**Electron affinity, minimum direct gap and ionisation energy for a set of films with (11-20) faces**

Each row of the table below is one of 8 films with (11-20) faces. The columns give the electron affinity, minimum direct gap and ionisation energy, which we calculated with PBEsol in VASP.

| crystal | crystal structure | film | electron affinity (eV) | minimum direct gap (eV) | ionisation energy (eV) |
|---|---|---|---|---|---|
| GaInS3(11-20) | R3c | 12.7 Å | 5.2 | 1.411 | 6.59 |
| B2PN(11-20) | P3m1 | 5.8 Å | 4.5 | 1.030 | 5.30 |
| Bi(11-20) | R-3m | 6.8 Å | 4.3 | 0.271 | 4.49 |
| Ge(11-20) | R-3 | 12.3 Å, H-capped | 4.0 | 0.470 | 4.26 |
| CaCd2As2(11-20) | P-3m1 | 8.7 Å | 3.8 | 0.430 | 4.24 |
| AgBr(11-20) | wurtzite | 4.4 Å | 3.8 | 2.114 | 5.87 |
| AlAuTe2(11-20) | P3m1 | 4.4 Å | 3.7 | 2.065 | 5.50 |
| YAlO3(11-20) | – | 8 Å, O at the surface | 2.5 | 3.987 | 6.50 |

As a rule, a larger minimum direct gap went along with a higher ionisation energy in this table. The rule was a tendency, and it had exceptions. The trend breaks for AgBr(11-20) and GaInS3(11-20). Although the minimum direct gap of AgBr(11-20) is larger (2.114 eV, compared with 1.411 eV for GaInS3(11-20)), the ionisation energy of AgBr(11-20) is lower (5.87 eV, compared with 6.59 eV).